Calculated shear modulus, maximum zone-centre phonon frequency without LO shift and mean nearest-neighbour distance for crystals that contain gold

The table lists the shear modulus, maximum zone-centre phonon frequency without LO shift and mean nearest-neighbour distance of 9 crystals that contain gold. We calculate all values with PBEsol in VASP.

```
crystal    structure  shear modulus (GPa)  max. phonon at Γ, no LO shift (cm⁻¹)  mean nearest-neighbour distance (Å)
Ti2CuAu         P4mm                70.22                                   304                                2.660
Mg2AgAu      Heusler                32.97                                   258                                2.825
Co2AuSn       P4/mmm                76.29                                   239                                2.660
AuRh3     Cu3Au type                98.15                                   216                                2.727
ZnNiAu2       P4/mmm                51.97                                   206                                2.711
AuPdSnSb        P3m1                29.85                                   187                                2.752
AuSb2           Pa-3                28.70                                   160                                2.765
LaAuSb2       P4/nmm                34.27                                   158                                3.009
TiInAu2      Heusler                24.53                                   149                                2.841
```

As a rule, the table shows a smaller mean nearest-neighbour distance for crystals whose maximum zone-centre phonon frequency without LO shift is higher. The trend breaks for Mg2AgAu and ZnNiAu2. Although the maximum zone-centre phonon frequency without LO shift of Mg2AgAu is higher (258 cm⁻¹, compared with 206 cm⁻¹ for ZnNiAu2), the mean nearest-neighbour distance of Mg2AgAu is larger (2.825 Å, compared with 2.711 Å). Of all the crystals here, Ti2CuAu shows the highest maximum zone-centre phonon frequency without LO shift, at 304 cm⁻¹, while TiInAu2 shows the lowest maximum zone-centre phonon frequency without LO shift, at 149 cm⁻¹. If we split the table, the 3 crystals that contain antimony reach a mean maximum zone-centre phonon frequency without LO shift of 168 cm⁻¹, and the rest reach 229 cm⁻¹.